# Ionisation energy and electron affinity of sheets that contain antimony

We used GPAW with LDA to calculate the ionisation energy and electron affinity of 14 sheets that contain antimony, and the table summarizes what came out. The geometries used here come from earlier relaxations with PBEsol.

```
crystal      ionisation energy (eV)  electron affinity (eV)
BiSb3S6                       6.082                   5.465
BiSb3Se6                      5.717                   5.226
GeSnSb4S8                     5.590                   5.123
BiSb3Te3Se3                   5.303                   5.039
GeSnSb4Se8                    5.157                   4.840
Sb2Se3                        5.383                   4.690
BiSb3Te4Se2                   5.274                   4.653
Sb2SeS2                       5.391                   4.625
BiSb3Te4SeS                   5.229                   4.613
BiSb3Te4S2                    5.279                   4.587
BiSb3Te6                      5.271                   4.583
Sb2S3                         5.576                   4.513
AlBSb2                        4.915                   4.267
GeSnSb4Te8                    4.688                   4.169
```

There is a general tendency for the electron affinity to be larger where the ionisation energy is higher. Sb2S3 and GeSnSb4Se8 run against this tendency. Although the ionisation energy of Sb2S3 is higher, 5.576 eV as against 5.157 eV, its electron affinity (4.513 eV) is smaller than that of GeSnSb4Se8 (4.840 eV). Averaged over the 6 crystals that contain sulfur, the ionisation energy is 5.524 eV, whereas the remaining crystals average 5.213 eV.